I ran PBE calculations in CP2K for 14 crystals of space group Pm. The table gives their volume per atom, density and formation energy. The mean atomic mass is simply taken from the composition.

| crystal | volume per atom (Å³) | density (g/cm³) | formation energy (eV/atom) | mean atomic mass (u) |
|---|---|---|---|---|
| Ti4Ru2C3N3 | 10.11 | 6.5 | -0.64 | 39.31 |
| Si5Ge3 | 21.62 | 3.4 | 0.04 | 44.79 |
| Ga3In4BN8 | 13.18 | 6.2 | -0.08 | 49.46 |
| CoNi2IrSi4 | 12.75 | 7.8 | -0.51 | 60.11 |
| Ni2Pd2SiGe3 | 14.99 | 8.0 | -0.37 | 72.03 |
| Ni3Pd3SiGe2 | 13.79 | 8.9 | -0.42 | 74.30 |
| Zr2PtWSi4 | 16.67 | 8.4 | -0.54 | 84.21 |
| Co3Ru3WMo | 13.04 | 12.1 | -0.03 | 94.97 |
| NiPt3Si3Ge | 15.08 | 11.0 | -0.55 | 100.10 |
| ZrIr3Si3Ge | 15.96 | 10.7 | -0.53 | 103.10 |
| Ta2PtWSi4 | 15.11 | 11.7 | -0.21 | 106.64 |
| Cd2Hg2TeSeS2 | 30.08 | 6.2 | -0.38 | 112.09 |
| Ge4BiSb3Te10 | 33.21 | 5.9 | -0.09 | 118.93 |
| PdPtTe2Se2 | 23.53 | 8.4 | -0.31 | 119.11 |

Crystals with a larger volume per atom mostly have a higher mean atomic mass as well. It is a tendency, not a strict rule. Against this, Si5Ge3 has a larger volume per atom than Co3Ru3WMo (21.62 Å³ against 13.04 Å³). Its mean atomic mass, 44.79 u, is lower than that of Co3Ru3WMo, 94.97 u. With 14.99 Å³ and 15.11 Å³, Ni2Pd2SiGe3 and Ta2PtWSi4 are close in volume per atom. In mean atomic mass they are not, at 72.03 u against 106.64 u. Split the table by whether the crystals contain tellurium. The 3 that do average 28.94 Å³ in volume per atom, the others 14.75 Å³.